Results for crystals of two elements: volume per atom and density of states near the Fermi level

The table lists the volume per atom and density of states near the Fermi level of 11 crystals of two elements, calculated with WC in Quantum ESPRESSO. The column for the mean atomic mass is derived from the chemical formula of each crystal.

| crystal | structure | volume per atom (Å³) | DOS within 0.2 eV of the Fermi level (states/eV per atom) | mean atomic mass (u) |
|---|---|---|---|---|
| Ti3Au | Cu3Au type | 16.282 | 1.586 | 85.14 |
| NiRu | P4/mmm | 11.990 | 1.330 | 79.88 |
| ZrTi5 | P-6m2 | 17.712 | 1.011 | 55.09 |
| AuSn2 | fluorite | 25.034 | 0.541 | 144.80 |
| ZnTe | rock salt | 22.686 | 0.506 | 96.49 |
| ZrW2 | cubic Laves | 18.233 | 0.443 | 152.97 |
| SiGe | NiAs type | 17.765 | 0.365 | 50.36 |
| Al3Rh | Cu3Au type | 14.220 | 0.318 | 45.96 |
| NbN | wurtzite | 12.939 | 0.293 | 53.46 |
| Ag3Sn | P-6m2 | 18.648 | 0.270 | 110.58 |
| CdAu | NiAs type | 21.615 | 0.266 | 154.69 |

The volume per atom ranges from 11.990 Å³ for NiRu to 25.034 Å³ for AuSn2. In general, a higher mean atomic mass goes with a larger volume per atom in this table, although the relation does not hold for every pair. Against this tendency, the volume per atom of NiRu (11.990 Å³) is smaller than that of SiGe (17.765 Å³), even though the mean atomic mass of NiRu (79.88 u) is higher than that of SiGe (50.36 u). A further exception is found for ZrW2 and ZnTe: the mean atomic mass of ZrW2 is higher (152.97 u against 96.49 u), yet its volume per atom is smaller (18.233 Å³ against 22.686 Å³).